This table collects calculated mean nearest-neighbour distance, electron affinity and ionisation energy for 9 films with (001) faces. The calculations were carried out in VASP with PBEsol.

```
crystal	crystal structure	film	mean nearest-neighbour distance (Å)	electron affinity (eV)	ionisation energy (eV)
MgF2(001)	rutile	13.7 Å	1.9445	1.7	7.81
SrCaSi(001)	Pnma	4.5 Å	2.9443	2.0	2.11
MgS(001)	rock salt	15.5 Å	2.5565	2.7	5.48
ZrHfO4(001)	–	8 Å, O at the surface	2.0091	3.0	6.37
InAs(001)	Pa-3	3.7 Å	2.5912	3.7	5.38
BiPO4(001)	Cmcm	3.6 Å	1.6589	4.0	7.09
TiO2(001)	C2/m	6.3 Å	1.8548	4.4	6.93
Zr3Hf3S4O8(001)	–	8 Å, S at the surface	2.1554	4.9	6.89
Al2Ga2SiO8(001)	C2/m	14.9 Å	1.8003	4.9	6.68
```

In most cases a larger mean nearest-neighbour distance goes with a lower ionisation energy. MgF2(001) goes against this. Its mean nearest-neighbour distance is larger than that of Al2Ga2SiO8(001) (1.9445 Å against 1.8003 Å), yet its ionisation energy is higher (7.81 eV against 6.68 eV).